Below are 7 films with (110) faces that contain copper. For each, the maximum atomic spin moment, work function and density of states near the Fermi level were calculated. The calculations used PBEsol in VASP.

```
crystal         crystal structure                     film  max. spin moment of an atom (μB)  work function (eV)  DOS within 0.2 eV of the Fermi level (states/eV per atom)
CoNi2Cu(110)                 Pmm2                    8.0 Å                               1.8                 5.1                                                       1.25
Ti3CuAu2(110)                   –   7 Å, Cu at the surface                               0.8                 3.9                                                       1.13
Ti5Al3Cu2(110)                  –  10 Å, Cu at the surface                               0.9                 3.6                                                       1.10
CoCuPt2(110)                 Pmmm                    6.5 Å                               2.0                 5.3                                                       1.07
CoCu2(110)                   C2/m                    7.1 Å                               1.9                 4.3                                                       0.95
Co4CuPd(110)                    –   7 Å, Cu at the surface                               1.8                 4.7                                                       0.95
MgFeCuMo(110)                P4mm                    3.7 Å                               2.6                 4.2                                                       0.66
```

The density of states near the Fermi level ranges from 0.66 states/eV per atom for MgFeCuMo(110) to 1.25 states/eV per atom for CoNi2Cu(110). In most pairs of crystals, the one with the higher density of states near the Fermi level has the smaller maximum atomic spin moment. Check CoNi2Cu(110) and Ti5Al3Cu2(110) for yourself. CoNi2Cu(110) has the higher density of states near the Fermi level (1.25 states/eV per atom, against 1.10 states/eV per atom for Ti5Al3Cu2(110)), yet its maximum atomic spin moment (1.8 μB) is larger than that of Ti5Al3Cu2(110) (0.9 μB).